## Calculated maximum atomic spin moment, density of states near the Fermi level and degree of spin polarisation near the Fermi level for crystals that contain sulfur

This table holds the maximum atomic spin moment, density of states near the Fermi level and degree of spin polarisation near the Fermi level of 18 crystals that contain sulfur. The numbers come from LDA calculations run in VASP 6.6.1. Before these calculations, the structures were relaxed with a different method, PBE+D3(BJ). No calculation is needed for the mean atomic mass. The formula gives it.

```
crystal	structure	mean atomic mass (u)	max. spin moment of an atom (μB)	DOS within 0.2 eV of the Fermi level (states/eV per atom)	degree of spin polarisation (%)
Re2TeS3	P3m1	99.37	0.19	0.807	5.7
VMoTe3S	P3m1	93.63	0.57	0.584	35.1
VWTe2S2	P-6m2	92.35	0.64	0.494	19.9
VBiSe2S2	P3m1	80.33	0.60	0.683	28.7
VPtSe2S2	P2/m	78.01	1.12	0.498	63.6
TiReSe2S2	P-6m2	76.02	0.13	0.883	5.9
TaVSe2S2	P3m1	75.66	0.66	0.747	17.4
VSnSe3S	P3m1	73.10	1.06	0.391	49.0
VWSeS3	P3m1	68.32	0.39	0.467	9.6
Fe2TeS	P2_1/m	67.84	1.43	0.701	16.6
V2Se3S	P3m1	61.81	0.22	1.003	7.3
ZrVSe2S2	Pm	60.70	0.75	0.616	43.7
VSeS	P6_3mc	53.99	0.51	0.786	16.6
VSn2S6	P-3m1	53.41	1.06	0.296	81.6
ScVSe2S2	P3m1	52.99	0.72	0.528	14.6
VSbS4	P-6m2	50.16	0.47	0.682	19.8
Ti2VSe2S4	P3m1	48.10	0.65	0.438	6.0
VS2	P6_3/mmc	38.35	0.26	0.927	10.6
```

Fe2TeS has the largest maximum atomic spin moment in the table, with 1.43 μB. TiReSe2S2 has the smallest maximum atomic spin moment, with 0.13 μB. Crystals with a higher degree of spin polarisation near the Fermi level tend to have a larger maximum atomic spin moment as well. The trend is not strict. For VMoTe3S the degree of spin polarisation near the Fermi level is 35.1 %, for Fe2TeS it is 16.6 %. So VMoTe3S has the higher degree of spin polarisation near the Fermi level. But the maximum atomic spin moment of VMoTe3S (0.57 μB) is smaller than that of Fe2TeS (1.43 μB). Compare VSbS4 with Ti2VSe2S4 as well. The degree of spin polarisation near the Fermi level is 19.8 % for VSbS4 and 6.0 % for Ti2VSe2S4. So VSbS4 has the higher degree of spin polarisation near the Fermi level. But the maximum atomic spin moment of VSbS4 (0.47 μB) is smaller than that of Ti2VSe2S4 (0.65 μB). This is a further exception. For TiReSe2S2 and Ti2VSe2S4, the degree of spin polarisation near the Fermi level is close: 5.9 % versus 6.0 %. The maximum atomic spin moment is not close: 0.13 μB versus 0.65 μB.